# Calculated change in volume per atom, maximum gap near the Fermi level and distance to the site's neighbours for point defects in crystals that contain carbon

In this example, VASP 6.6.1 and PBEsol were used to calculate the change in volume per atom, maximum gap near the Fermi level and distance to the site's neighbours for 15 point defects in crystals that contain carbon, and the results are collected in the table below.

| crystal | crystal structure | defect | change in volume (%) | max. gap near the Fermi level (eV) | mean distance to neighbours (Å) |
|---|---|---|---|---|---|
| SiC | Amm2 | Li-doped, +3% biaxial strain in the (001) plane, cell of 32 atoms | 1.4 | 0.617 | 2.421 |
| Si3GeC4 | P3m1 | 16.7% In | 5.9 | 0.539 | 2.168 |
| TiC | zinc blende | 6.25% N | −0.7 | 0.267 | 1.998 |
| HfSiC2 | P3m1 | Sb-doped, cell of 32 atoms | 2.6 | 0.808 | 2.149 |
| SnC | zinc blende | 6.25% N | 0.1 | 0.474 | 2.203 |
| Ti2Si3C5 | R3m | 16.7% In | 1.5 | 1.087 | 2.201 |
| Si7SnC8 | R3m | 4.76% P | −0.3 | 0.349 | 1.836 |
| Si6GeC5 | R3 | N-doped, cell of 48 atoms | −3.6 | 1.377 | 1.935 |
| Mg2C | antifluorite | Ga-doped, cell of 24 atoms | −1.1 | 0.691 | 2.285 |
| Si3SnC4 | P3m1 | In-doped, cell of 32 atoms | −0.2 | 0.769 | 2.132 |
| Sr2CN2Cl2 | C2/m | 12.5% S | 3.6 | 2.148 | 1.721 |
| NaC | I4_1/acd | 6.25% Sr | 1.7 | 3.000 | 2.698 |
| SiPbC2 | P-4m2 | Al-doped, cell of 32 atoms | −2.5 | 1.153 | 2.040 |
| Si4SnC5 | R3m | 6.25% P | −0.4 | 0.383 | 1.868 |
| CaH2CClO3 | C2/m | Sc-doped, cell of 32 atoms | −3.6 | 3.040 | 2.280 |

A first guess might be that distance to the site's neighbours and maximum gap near the Fermi level go together, but in this table they show no clear relation. Looking down the column, NaC with 6.25% Sr has the largest distance to the site's neighbours in the table (2.698 Å), while Sr2CN2Cl2 with 12.5% S has the smallest (1.721 Å).